# Shear modulus, formation energy, bulk modulus and mean nearest-neighbour distance of crystals of space group Pmm2

Listed below are 13 crystals of space group Pmm2 together with their shear modulus, formation energy, bulk modulus and mean nearest-neighbour distance. All values were obtained from PET-OMat-S calculations performed in UPET.

\begin{tabular}{lrrrr}
\hline
crystal & shear modulus (GPa) & formation energy (eV/atom) & bulk modulus (GPa) & mean nearest-neighbour distance (Å) \\
\hline
Cu3Ag3Sn2 & 16.9 & 0.0547 & 85 & 2.7807 \\
CuAg2Sn & 19.3 & 0.0403 & 81 & 2.8669 \\
Zn3Ag3Sn2 & 9.8 & 0.0386 & 59 & 2.8271 \\
Fe2Ni3Pd2Ir & 84.8 & -0.0100 & 121 & 2.5311 \\
Ag5AuSn2 & 14.4 & -0.0467 & 78 & 2.9615 \\
MnCrNi2As2 & 26.1 & -0.1413 & 110 & 2.3745 \\
Fe2CoNi3Pt2 & 93.2 & -0.1480 & 130 & 2.5176 \\
BaMg2PbSb & 15.6 & -0.4969 & 33 & 3.0929 \\
Ti2Ni3PdSi2 & 30.0 & -0.6012 & 166 & 2.4812 \\
Hf3W5N8 & 170.7 & -0.7108 & 335 & 2.1792 \\
Nb4AsP3 & 100.5 & -0.9007 & 176 & 2.5576 \\
SrCaAsI & 3.4 & -1.1721 & 19 & 2.9630 \\
ZrHfNb2N4 & 145.5 & -1.4105 & 280 & 2.2461 \\
\hline
\end{tabular}

The bulk modulus and the shear modulus broadly increase together: where the bulk modulus is higher, the shear modulus is usually higher. The tendency does not hold for Cu3Ag3Sn2 and CuAg2Sn. Although the bulk modulus of Cu3Ag3Sn2 is higher (85 GPa compared with 81 GPa), its shear modulus, 16.9 GPa, is lower than that of CuAg2Sn, 19.3 GPa.